For 8 point defects in crystals that contain zinc, the density of states near the Fermi level, outward shift of the neighbours, maximum shift of a host atom and defect formation energy were calculated with r2SCAN using the unnamed plane-wave code, and the results are given below.

```
crystal      crystal structure                                                                               defect  DOS within 0.4 eV of the Fermi level (states/eV per atom)  mean outward shift of neighbours (Å)  max. shift of a host atom (Å)  defect formation energy (eV)
ZnAl3C3                    R3m                                  C vacancy (next to 3 Al and 3 Zn), cell of 27 atoms                                                      0.214                                  0.24                          0.259                         −1.29
Th3LaZn2                  Fmm2                                                         Zn vacancy, cell of 23 atoms                                                      1.116                                  0.12                          0.121                          1.27
Mg2ZnAg                Heusler                                                  Mg-on-Zn antisite, cell of 32 atoms                                                      0.252                                  0.09                          0.093                          0.20
La2MgZn3Al4              P-4m2                                    Mg-on-Al antisite (site 2 of 3), cell of 30 atoms                                                      0.327                                  0.06                          0.065                          0.45
ZnCuS2                    P3m1          Zn-on-Cu antisite, +2% biaxial strain in the (0001) plane, cell of 36 atoms                                                      0.462                                  0.06                          0.068                         −1.43
Zn3Al2Pt3                   Pm                                   Pt-on-Al antisite (13-fold site), cell of 32 atoms                                                      0.297                                  0.02                          0.294                          0.83
Zr6ZnSb2                 P-62m                                          Zr vacancy (11-fold site), cell of 26 atoms                                                      0.823                                 −0.03                          0.152                          3.19
ThZn4                   I4/mmm  Zn vacancy (5-fold site), −1.5% biaxial strain in the (001) plane, cell of 24 atoms                                                      0.589                                 −0.15                          0.176                          1.08
```

Of all entries, the Zr vacancy in Zr6ZnSb2 has the highest defect formation energy (3.19 eV) and the Zn-on-Cu antisite in ZnCuS2 the lowest (−1.43 eV). Crystals with a higher density of states near the Fermi level mostly have a higher defect formation energy as well. The tendency does not hold for the Zn-on-Cu antisite in ZnCuS2 and the Mg-on-Zn antisite in Mg2ZnAg. Although the density of states near the Fermi level of the Zn-on-Cu antisite in ZnCuS2, 0.462 states/eV per atom, is higher than that of the Mg-on-Zn antisite in Mg2ZnAg, 0.252 states/eV per atom, its defect formation energy of −1.43 eV is lower than the 0.20 eV of the Mg-on-Zn antisite in Mg2ZnAg. Each defect is neutral, and its energy assumes that atoms are exchanged with the pure elements.